# The Fermi velocity and mean nearest-neighbour distance of crystals of three elements

Using ABINIT and the PBEsol method, we computed the Fermi velocity and mean nearest-neighbour distance for 6 crystals of three elements, and the table gathers them in one place.

```
crystal  structure  mean Fermi velocity (×10⁵ m/s)  mean nearest-neighbour distance (Å)
Ga2TeS      P4/mmm                             9.5                                2.765
NbVN2        P-6m2                             2.4                                2.109
CaPbBi2     P4/mmm                             6.8                                3.433
TiAl2Rh      P-6m2                             3.3                                2.606
TaInRu2    Heusler                             2.8                                2.729
TaInS2       P-6m2                             5.1                                2.538
```

- The highest Fermi velocity belongs to Ga2TeS (9.5 ×10⁵ m/s), while NbVN2 has the lowest (2.4 ×10⁵ m/s).
- There is a general tendency in the table for a larger mean nearest-neighbour distance to go along with a higher Fermi velocity.
- Compare TaInRu2 and TaInS2: the mean nearest-neighbour distance is larger for TaInRu2 (2.729 Å, against 2.538 Å), while the Fermi velocity is lower (2.8 ×10⁵ m/s, against 5.1 ×10⁵ m/s).
- The crystals Ga2TeS and TaInRu2 have nearly the same mean nearest-neighbour distance, 2.765 Å and 2.729 Å, yet their Fermi velocity differs clearly: 9.5 ×10⁵ m/s against 2.8 ×10⁵ m/s.